The table below lists the minimum optical phonon frequency, formation energy, maximum zone-centre phonon frequency without LO shift and Young's modulus of 15 crystals that contain zirconium, all calculated with SevenNet-0 in SevenNet.

```
crystal      structure  min. optical phonon at Γ (cm⁻¹)  formation energy (eV/atom)  max. phonon at Γ, no LO shift (cm⁻¹)  Young's modulus (GPa)
ZrW2MoN4          P2/m                           −103.2                       −0.60                                653.37                 315.94
ZrHf2CN2            C2                             92.4                       −1.55                                611.85                 294.32
Zr2Ti2CrN5        Immm                             55.7                       −1.43                                545.68                 270.83
Zr4C3O            R-3m                             93.0                       −1.35                                614.66                 269.82
ZrHf3N4           Cmmm                            −43.8                       −1.77                                489.90                 252.31
Zr2NbO6         I4/mmm                             73.9                       −2.96                                516.92                 214.08
Ba3ZrSn2O9      P4/mmm                             69.7                       −2.58                                672.04                 210.19
ZrHfSeC            R3m                            108.0                       −1.21                                430.58                 185.03
ZrHfRe2Si2       P-62m                             58.0                       −0.77                                446.64                 141.35
ZrHfGe2O8         C222                             66.3                       −2.46                                837.85                 138.81
Zr2TiWSi4           Pm                             86.5                       −0.71                                381.72                 136.11
ZrCo2Si6        I4/mmm                             87.7                       −0.42                                381.29                 126.44
ZrNiSi2         Pmn2_1                            104.8                       −0.65                                373.39                 121.93
ZrHf2Ta3Sb2         Pm                             65.8                       −0.19                                211.77                 115.35
ZrHfMn            Imma                            −40.7                        0.03                                231.22                  65.45
```

Of all the crystals in the table, ZrHfMn has the highest formation energy, 0.03 eV/atom, and Zr2NbO6 the lowest, −2.96 eV/atom. On the whole, the formation energy is lower where the maximum zone-centre phonon frequency without LO shift is higher. This is a tendency, not a strict law. One departure from the rule is found in ZrW2MoN4, whose maximum zone-centre phonon frequency without LO shift of 653.37 cm⁻¹ is higher than the 489.90 cm⁻¹ of ZrHf3N4, while its formation energy of −0.60 eV/atom is higher than the −1.77 eV/atom of ZrHf3N4. It is useful to split the table. The 4 crystals that contain oxygen average −2.34 eV/atom in formation energy, while the others average −0.84 eV/atom. A minus sign in front of a phonon frequency in this table marks it as imaginary, and an imaginary frequency shows that this form of the structure is not stable.